## Crystals that contain copper: birefringence and mean nearest-neighbour distance

Listed below are the birefringence and mean nearest-neighbour distance of 12 crystals that contain copper. All values were calculated with r2SCAN+D3(BJ)-ATM using the unnamed plane-wave code.

\begin{tabular}{lrrr}
\hline
crystal & structure & birefringence, extraordinary less ordinary index & mean nearest-neighbour distance (Å) \\
\hline
NbCu3Se4 & P-43m & 0.00 & 2.44 \\
NbCu3S4 & P-43m & 0.00 & 2.32 \\
TaCu3S4 & P-43m & 0.00 & 2.32 \\
VCu3S4 & P-43m & 0.00 & 2.23 \\
Ba2CuO2F & R-3m & -0.13 & 2.23 \\
LaCuO2 & P6\_3/mmc & -0.14 & 1.95 \\
YCuO2 & R-3m & -0.16 & 1.92 \\
YCuO2 & P6\_3/mmc & -0.16 & 1.92 \\
CuScO2 & P6\_3/mmc & -0.19 & 1.89 \\
GaCuO2 & R-3m & -0.31 & 1.88 \\
AlGaCu2O4 & R-3m & -0.34 & 1.87 \\
AlCuO2 & P6\_3/mmc & -0.36 & 1.87 \\
\hline
\end{tabular}

A tendency is seen for the birefringence to be higher in crystals whose mean nearest-neighbour distance is larger. A similar mean nearest-neighbour distance does not imply a similar birefringence: CuScO2 and AlCuO2 have 1.89 Å and 1.87 Å but -0.19 and -0.36.